Calculated maximum atomic spin moments of crystals of three elements

For 13 crystals of three elements, the maximum atomic spin moments below were computed with r2SCAN using VASP. Each structure was first relaxed with PBE. The column of mean atomic mass is taken from the formula alone.

```
crystal   structure  max. spin moment of an atom (μB)  mean atomic mass (u)
GdTlHg     P6_3/mmc                              7.00                   187
FeNiO2         R-3m                              3.71                    37
Mn3SnN         R-3m                              3.26                    60
Fe6Pd5Pt     P4/mmm                              3.23                    89
Mn3CrO8        C2/m                              2.75                    29
LuCrO3         R-3c                              2.71                    55
ScFe6Sn6     P6/mmm                              2.63                    84
BaVBi2       I4/mmm                              2.41                   152
CoCuAg2       P-6m2                              2.10                    85
TiWO4          Imm2                              1.08                    49
TiAlCo2      P4/mmm                              0.88                    48
Na2CuO2        Immm                              0.57                    28
LaNi4Pt        Cmmm                              0.54                    95
```

The largest maximum atomic spin moment belongs to GdTlHg (7.00 μB), the smallest to LaNi4Pt (0.54 μB). Here mean atomic mass and maximum atomic spin moment vary without a clear connection.